# A survey of crystals of space group P-6m2 that contain fluorine by calculated lattice parameter a and formation energy

In what follows, 6 crystals of space group P-6m2 that contain fluorine are compared by their lattice parameter a and formation energy, all calculated with LDA in GPAW 26.7.0.

| crystal | a (Å) | formation energy (eV/atom) |
|---|---|---|
| Y2BrNF2 | 3.8699 | -3.03 |
| La2BrNF2 | 4.1276 | -2.96 |
| Sc2BrNF2 | 3.6592 | -2.84 |
| ZrTiCl2F2 | 4.1492 | -2.10 |
| ZnCdPF | 4.0217 | -0.91 |
| Zn2PF | 3.9756 | -0.91 |

Within this set, knowing the lattice parameter a gives no clear indication of the formation energy. On average, the lattice parameter a is 3.8856 Å for the 3 crystals that contain bromine, against 4.0488 Å for the rest. Calculations of this kind do not show whether all of these crystals can be made, and some of them exist only on paper.